## Computed density, elastic constant C33 and longitudinal speed of sound of crystals that contain cadmium

Below you find the density, elastic constant C33 and longitudinal speed of sound for 16 crystals that contain cadmium. The numbers are calculated values. We used Stillinger-Weber in LAMMPS.

\begin{tabular}{lrrr}
\hline
crystal & density (g/cm³) & C33 (GPa) & longitudinal speed of sound (km/s) \\
\hline
Zn4CdS5 (I-4m2) & 4.28 & 104 & 5.07 \\
Zn5Cd3S8 (P3m1) & 4.43 & 133 & 5.39 \\
Zn4CdSe4S (R3m) & 5.18 & 116 & 4.56 \\
Cd2SeS (P3m1) & 5.32 & 112 & 4.45 \\
Cd3Se2S (I-4m2) & 5.46 & 94 & 4.31 \\
Zn6CdTe5Se2 (R3m) & 5.63 & 100 & 4.05 \\
Zn3Cd2Te5 (R3m) & 5.77 & 75 & 3.65 \\
ZnCd3Te2Se2 (P3m1) & 5.77 & 87 & 3.76 \\
Zn2CdHgSe2S2 (P3m1) & 5.78 & 123 & 4.41 \\
Cd5Te4Se (I-4m2) & 5.85 & 67 & 3.54 \\
ZnCd7Te8 (P3m1) & 5.86 & 74 & 3.48 \\
Cd3HgTe3S (R3m) & 6.28 & 81 & 3.45 \\
Cd3Hg2Se3S2 (R3m) & 6.48 & 102 & 3.84 \\
Cd2Hg5S7 (R3m) & 6.88 & 112 & 3.90 \\
HgCdTe2 (P3m1) & 6.97 & 70 & 3.06 \\
HgCdSe2 (P-4m2) & 7.00 & 78 & 3.49 \\
\hline
\end{tabular}

The highest density belongs to HgCdSe2 (7.00 g/cm³). The lowest density belongs to Zn4CdS5 (4.28 g/cm³). Crystals with a higher longitudinal speed of sound tend to have a lower density.

The tendency does not always hold. For Cd2Hg5S7 the longitudinal speed of sound is 3.90 km/s, for Cd5Te4Se it is 3.54 km/s. The density of Cd2Hg5S7 is 6.88 g/cm³, which is higher than the 5.85 g/cm³ of Cd5Te4Se. The same happens with Zn2CdHgSe2S2 and Zn6CdTe5Se2. Zn2CdHgSe2S2 has a higher longitudinal speed of sound than Zn6CdTe5Se2 (4.41 km/s vs. 4.05 km/s). But the density of Zn2CdHgSe2S2 is higher: 5.78 g/cm³ vs. 5.63 g/cm³. Among the crystals that contain mercury, 6 in all, the mean density is 6.57 g/cm³. Among the others it is 5.35 g/cm³.

These results say nothing about whether each crystal can be made. Some of them exist only on paper.